The numbers below are calculated, not measured. They give band gap, volume per atom and formation energy for 9 crystals of space group P4_2/mcm, from LDA runs in CP2K 2026.2. The mean atomic mass is not a result of the runs. It comes from the formula.

| crystal | band gap (eV) | volume per atom (Å³) | mean atomic mass (u) | formation energy (eV/atom) |
|---|---|---|---|---|
| Cs2TiAg2Te4 | 0.8 | 33.327 | 116 | -0.7367 |
| GaInTeSe | 0.0 | 25.911 | 98 | -0.3605 |
| Cs2TiAg2Se4 | 1.2 | 28.204 | 94 | -0.9614 |
| Bi2O3 | 0.0 | 16.526 | 93 | -1.0970 |
| Cs2TiAg2S4 | 1.4 | 25.491 | 73 | -1.1553 |
| Sb2O3 | 0.0 | 14.681 | 58 | -1.0976 |
| LaAl2BiO6 | 2.7 | 10.531 | 50 | -2.9645 |
| Y2O3 | 0.4 | 15.092 | 45 | -3.6006 |
| Sc2O3 | 0.4 | 12.482 | 28 | -3.5146 |

- There is a rough trend. A higher mean atomic mass mostly comes with a higher formation energy.
- The trend breaks for Cs2TiAg2Te4 and GaInTeSe. Their mean atomic masses are 116 u and 98 u, their formation energies -0.7367 eV/atom and -0.3605 eV/atom. So Cs2TiAg2Te4 has the higher mean atomic mass but a lower formation energy.
- Look at Cs2TiAg2S4 -1.1553 eV/atom, Cs2TiAg2Se4 -0.9614 eV/atom, Cs2TiAg2Te4 -0.7367 eV/atom. One element goes down its group, and the formation energy goes up every time.
- The highest formation energy in the table belongs to GaInTeSe (-0.3605 eV/atom). The lowest belongs to Y2O3 (-3.6006 eV/atom).
- The mean formation energy is -2.4549 eV/atom for the 5 crystals that contain oxygen. For all others it is -0.8035 eV/atom.

The band gaps here are from LDA, which usually puts them below measured values.